Films with (0001) faces: mean nearest-neighbour distance and surface energy

This table contains calculated mean nearest-neighbour distance and surface energy for 7 films with (0001) faces. Method: r2SCAN. Program: GPAW.

```
crystal,crystal structure,film,mean nearest-neighbour distance (Å),surface energy (J/m²)
Cu3Sn(0001),P6_3/mmc,6.4 Å,2.63,1.063
Te(0001),P3_121,11.9 Å,3.07,0.496
Na3Sb(0001),P6_3/mmc,4.8 Å,3.05,0.305
Ag(0001),P6_3/mmc,4.7 Å,2.91,0.886
Li(0001),hcp,15.0 Å,3.03,0.499
CrSi2(0001),P6_222,6.3 Å,2.40,1.983
Al(0001),P6_3/mmc,7.1 Å,2.81,0.870
```

The table shows a tendency for the mean nearest-neighbour distance to be smaller in crystals whose surface energy is higher. Against the trend, Te(0001), although its surface energy (0.496 J/m²) is higher than that of Na3Sb(0001) (0.305 J/m²), has a mean nearest-neighbour distance of 3.07 Å, which is larger than the 3.05 Å of Na3Sb(0001).